### Point defects in crystals that contain yttrium: substitution energy and density of states near the Fermi level

The data cover 10 point defects in crystals that contain yttrium. For each one the table gives the substitution energy and density of states near the Fermi level. We calculated them with PBEsol, using GPAW 26.7.0.

| crystal | crystal structure | defect | substitution energy (eV) | DOS within 0.4 eV of the Fermi level (states/eV per atom) |
|---|---|---|---|---|
| YSc2N3 | P-3m1 | Se-doped, cell of 24 atoms | 2.1 | 0.092 |
| YNbB4 | Pmmm | Hf-doped, cell of 24 atoms | -0.6 | 0.137 |
| YTaBe2Si2 | P-3m1 | Lu-doped, cell of 24 atoms | 0.2 | 0.211 |
| YSc3B8 | P6/mmm | N-doped, cell of 24 atoms | 0.4 | 0.283 |
| YCo2B2 | I4/mmm | Fe-doped, cell of 25 atoms | 0.3 | 0.414 |
| YGa3Pt | I-4m2 | Zn-doped, cell of 25 atoms | 0.4 | 0.422 |
| YS | rock salt | Cl-doped, cell of 32 atoms | 1.5 | 0.459 |
| YGa2 | P6/mmm | Al-doped, cell of 24 atoms | 0.4 | 0.476 |
| YZrHCl | R3m | Sc-doped, cell of 28 atoms | -0.1 | 0.874 |
| Y | hcp | La-doped, cell of 36 atoms | 0.1 | 1.645 |

The density of states near the Fermi level does not follow the substitution energy in any clear way in these data. Among these crystals, the density of states near the Fermi level of La-doped Y is highest, at 1.645 states/eV per atom. The density of states near the Fermi level of Se-doped YSc2N3 is lowest, at 0.092 states/eV per atom.

All defects carry no charge. Atoms are exchanged with the pure elements when computing the energies.